# A survey of mean nearest-neighbour distance and band gap in crystals of space group R-3m

For 12 crystals of space group R-3m, we collect here the mean nearest-neighbour distance and band gap as calculated with PBEsol using SIESTA.

```
crystal  mean nearest-neighbour distance (Å)  band gap (eV)
Mg2InN                                  2.41            0.0
NaRhO2                                  2.14            1.2
Ge2TeSe                                 2.87            0.3
TlSbTe2                                 3.16            0.0
LiCoO2                                  1.95            0.9
CaSi2                                   2.63            0.0
TaHgS2                                  2.66            0.0
NaHF2                                   1.44            6.9
Cu2BrCl                                 2.55            0.6
KAsF6                                   1.91            4.4
AgHF2                                   1.48            1.5
TaVSi2                                  2.46            0.0
```

Taken as a group, the 3 crystals that contain fluorine show a mean band gap of 4.3 eV. For the remaining crystals the mean is 0.3 eV. There is a general trend for the mean nearest-neighbour distance to be smaller where the band gap is larger. Ge2TeSe does not fit this tendency: its band gap is larger than that of Mg2InN (0.3 eV against 0.0 eV), yet its mean nearest-neighbour distance is larger (2.87 Å against 2.41 Å).